The Young's modulus, mean nearest-neighbour distance and minimum optical phonon frequency reported here for 9 crystals that contain nitrogen are calculated values. They were obtained with UPET, using PET-MAD-S 1.6+D3(BJ).

| crystal | Young's modulus (GPa) | mean nearest-neighbour distance (Å) | min. optical phonon at Γ (cm⁻¹) |
|---|---|---|---|
| Sn2BrN (Pmn2_1) | 52 | 2.381 | 50 |
| Sr2NbInN4 (C2/m) | 232 | 2.276 | -221 |
| ScBiN2 (C2/m) | 245 | 2.267 | 71 |
| HfTiN2Cl2 (P2_1/m) | 79 | 2.186 | 77 |
| Hf3Si3N8 (P-6) | 127 | 1.821 | -176 |
| Si3Sn3N8 (P-6) | 173 | 1.814 | -138 |
| MoSiN2F4 (Amm2) | 29 | 1.700 | 56 |
| HgH4C3I2N (P-1) | 11 | 1.558 | 20 |
| HgH4C3NF2 (P-1) | 24 | 1.437 | 40 |

The minimum optical phonon frequency is highest for HfTiN2Cl2 (77 cm⁻¹) and lowest for Sr2NbInN4 (-221 cm⁻¹). For the crystals in the table, the minimum optical phonon frequency gives no clear indication of the Young's modulus.

Negative entries in the phonon frequency table correspond to imaginary frequencies. A structure with such frequencies is not stable in this form.